Calculated electron affinity, minimum direct gap and ionisation energy for 11 films that contain silicon. Method: PBEsol. Code: SIESTA. Geometry came from an earlier relaxation with PBE, not with the method used here.

```
crystal          crystal structure              film  electron affinity (eV)  minimum direct gap (eV)  ionisation energy (eV)
SiGeO4(100)                   P2_1             8.8 Å                     5.9                    1.190                    7.07
Sc2Si2O7(110)                 C2/m             5.1 Å                     3.3                    3.559                    6.84
Al2Ga2SiO8(001)               C2/m            22.5 Å                     5.1                    1.598                    6.68
MgSiO3(11-20)                  R3c             7.3 Å                     3.2                    3.520                    6.62
Si2N2O(010)                 Cmc2_1             5.5 Å                     3.8                    2.689                    6.40
SiGe(10-10)                   R-3m   3.4 Å, H-capped                     2.9                    2.268                    5.21
Si6GeC(11-20)                 P3m1             3.7 Å                     4.3                    0.759                    5.05
ZnSiSb2(11-20)                 R3m             4.3 Å                     4.3                    0.739                    4.97
Si2Ge2SnC(100)                Imm2             3.8 Å                     4.1                    1.099                    4.86
Si6SnC(11-20)                  R3m             3.8 Å                     4.4                    0.574                    4.61
SiGe3(11-20)                   R3m  10.0 Å, H-capped                     3.4                    1.088                    4.35
```

Trend: larger minimum direct gap, higher ionisation energy. It holds for most rows, not all. Not all pairs follow. For MgSiO3(11-20), minimum direct gap is 3.520 eV and ionisation energy is 6.62 eV. For SiGeO4(100), minimum direct gap is 1.190 eV and ionisation energy is 7.07 eV. So the larger minimum direct gap comes with the lower ionisation energy here. Largest value of ionisation energy is for SiGeO4(100) (7.07 eV). Smallest is for SiGe3(11-20) (4.35 eV). Of these crystals, 5 contain oxygen. Their ionisation energies average 6.72 eV, against 4.84 eV for the others.